Calculated formation energy and volume per atom of crystals that contain zinc

In the following table, 9 crystals that contain zinc are compared by their formation energy and volume per atom, as calculated with vdW-DF-C09 in SIESTA.

| crystal | structure | formation energy (eV/atom) | volume per atom (Å³) |
|---|---|---|---|
| ZnGe4S5 | I4/mmm | −0.59 | 19.12 |
| Ca4ZnCdN4 | Cmmm | −1.00 | 16.20 |
| ZnGe2SnO7 | C2 | −1.65 | 12.46 |
| ZnSnO2 | P3m1 | −1.27 | 14.97 |
| MgZn2Te3 | I-4m2 | −0.43 | 30.74 |
| MgZn3Ge2O8 | R-3m | −1.90 | 10.44 |
| MgZnCd2Se4 | Cm | −0.72 | 26.65 |
| ZnAg2SnS4 | I-42m | −0.46 | 22.82 |
| Zn2CdO3 | P3m1 | −1.43 | 13.20 |

At 30.74 Å³, MgZn2Te3 has the largest volume per atom in the table, and MgZn3Ge2O8, at 10.44 Å³, has the smallest. There is a general tendency for the volume per atom to be larger when the formation energy is higher. Compared with MgZnCd2Se4, ZnGe4S5 has a higher formation energy (−0.59 eV/atom versus −0.72 eV/atom) but a smaller volume per atom (19.12 Å³ versus 26.65 Å³), contrary to the general pattern.